**Outward shift of the neighbours and defect formation energy of point defects in crystals that contain niobium**

We report here the outward shift of the neighbours and defect formation energy of 9 point defects in crystals that contain niobium, as calculated at the PET-OMAD-S level in UPET.

| crystal | crystal structure | defect | mean outward shift of neighbours (Å) | defect formation energy (eV) |
|---|---|---|---|---|
| NbVC2 | R-3m | Nb vacancy, cell of 27 atoms | −0.03 | 4.5 |
| NbMoC2 | Pmm2 | C vacancy (next to 4 Mo and 2 Nb), cell of 31 atoms | 0.04 | 1.4 |
| Ti3NbSi2C2 | Pmm2 | Si-on-Nb antisite, cell of 32 atoms | 0.23 | 0.3 |
| TaNb4N5 | P-6m2 | Nb vacancy (site 1 of 2), cell of 39 atoms | 0.09 | 3.0 |
| TaNbTe8 | P422 | Ta-on-Nb antisite, cell of 40 atoms | 0.00 | 0.4 |
| TiTaNbC3 | I4mm | Ti-on-Ta antisite, cell of 30 atoms | −0.01 | −0.6 |
| Nb6AlIn | Pm-3 | Nb-on-In antisite, cell of 32 atoms | −0.04 | 0.0 |
| Ti2Ta2NbC5 | C2/m | Ti vacancy, cell of 29 atoms | 0.04 | 6.2 |
| TiNb2CN2 | P-3m1 | Ti vacancy, cell of 23 atoms | 0.08 | 3.1 |

The Ti vacancy in Ti2Ta2NbC5 shows the highest defect formation energy (6.2 eV) and the Ti-on-Ta antisite in TiTaNbC3 the lowest (−0.6 eV). Within this set, the outward shift of the neighbours does not vary with the defect formation energy in any systematic way.

Defect energies refer to neutral defects and to atoms exchanged with the pure elements.